For 12 crystals of space group Cm that contain phosphorus, the bulk modulus, transverse speed of sound and maximum zone-centre phonon frequency without LO shift below were calculated with PET-OMat-S in UPET 0.3.1.

```
crystal      bulk modulus (GPa)  transverse speed of sound (km/s)  max. phonon at Γ, no LO shift (cm⁻¹)
B3SbAsP                  122.61                               4.6                                751.59
Al5GaAs3P3                72.57                               3.6                                417.46
TaNbP4                   138.88                               3.6                                387.55
Al4Ga4As3P5               72.34                               3.5                                414.92
Nb2W2As3P5               138.84                               3.5                                372.50
Al2GaAs2P                 69.31                               3.3                                406.68
Ga3In4AsP6                62.52                               2.8                                342.75
Ga4SbAs2P                 57.25                               2.7                                329.81
Al2In4As3P3               59.47                               2.7                                371.37
In4AsP3                   54.53                               2.5                                310.94
In4SbAs2P                 46.07                               2.1                                283.40
Na5Sb5P6H2                21.47                               1.8                               1587.43
```

- Crystals with a higher bulk modulus mostly have a higher transverse speed of sound.
- Nb2W2As3P5 and Al5GaAs3P3 go against it. Although the bulk modulus of Nb2W2As3P5 (138.84 GPa) is higher than that of Al5GaAs3P3 (72.57 GPa), its transverse speed of sound (3.5 km/s) is lower than the 3.6 km/s of Al5GaAs3P3.
- Of these, TaNbP4 has the highest bulk modulus (138.88 GPa) and Na5Sb5P6H2 the lowest bulk modulus (21.47 GPa).